## Volume per atom, Poisson's ratio and Debye temperature of crystals that contain thorium

The table below lists the volume per atom, Poisson's ratio and Debye temperature of 12 crystals that contain thorium, calculated with PET-OMat-S in UPET 0.3.1.

| crystal | volume per atom (Å³) | Poisson's ratio | elastic Debye temperature (K) |
|---|---|---|---|
| ThGd2Fe9 (R3m) | 15.410 | 0.33 | 261 |
| ThPtPb (P-62m) | 24.870 | 0.35 | 183 |
| ThRu2Si2 (I4/mmm) | 17.402 | 0.27 | 390 |
| Th3Co3SnPb2 (Amm2) | 21.980 | 0.32 | 224 |
| ThZn2 (P6/mmm) | 21.670 | 0.29 | 235 |
| ThCu2 (P6/mmm) | 19.373 | 0.38 | 196 |
| Th2Sn3Bi3 (R-3m) | 29.097 | 0.37 | 142 |
| ThAl (Cmcm) | 26.768 | 0.33 | 202 |
| Th2Zn (I4/mcm) | 27.157 | 0.33 | 170 |
| ThGa2Ru2 (I4/mmm) | 18.587 | 0.40 | 214 |
| ThFe2Si2 (I4/mmm) | 15.688 | 0.25 | 435 |
| ThFe2H2 (P6/mmm) | 11.610 | 0.29 | 343 |

There is a clear tendency in the table. Crystals whose Poisson's ratio is higher usually have a Debye temperature that is lower. Not every pair follows this. For ThGa2Ru2 and Th2Zn the Poisson's ratio is 0.40 and 0.33, and the Debye temperature is 214 K and 170 K, so ThGa2Ru2 has the higher Poisson's ratio but the higher Debye temperature. Mean Poisson's ratio: 0.29 for the 3 crystals that contain iron, 0.34 for all others.